This entry holds the effective electron mass and band gap of 10 crystals that contain oxygen, as calculated with SCAN in VASP 6.6.1. These calculations start from structures relaxed earlier with r2SCAN. The mean atomic masses were worked out from the formulas alone.

```
crystal     structure  electron mass (mₑ)  mean atomic mass (u)  band gap (eV)
Ca2PbO4          Pbam               0.388                    50           1.82
BaHfSnPbO6     P4/mmm               0.431                    74           2.68
Sc2AlGaO6       P-6m2               0.576                    28           3.79
KBe2BO3F2         R32               0.580                    17           6.90
Ca4Nb2O9        P-3m1               0.859                    33           3.50
In2O3            Pbcn               0.167                    56           1.44
K3NaSe2O8       P-3m1               0.561                    30           4.51
LaAl2BiO6       I-42m               0.299                    50           2.81
Sc3Ti2N3O4      I-4m2               0.823                    28           0.84
Sc2Si2O7        Fd-3m               1.803                    23           4.33
```

The largest effective electron mass in the table belongs to Sc2Si2O7 (1.803 mₑ), the smallest to In2O3 (0.167 mₑ). There is a tendency for the effective electron mass to go down as the mean atomic mass goes up, with some exceptions. The tendency does not hold for Ca4Nb2O9 and Sc2AlGaO6. Although Ca4Nb2O9 has the higher mean atomic mass, 33 u compared with 28 u, its effective electron mass of 0.859 mₑ is larger than the 0.576 mₑ of Sc2AlGaO6. For the 3 entries that contain scandium, the mean effective electron mass is 1.067 mₑ. The remaining entries give 0.469 mₑ.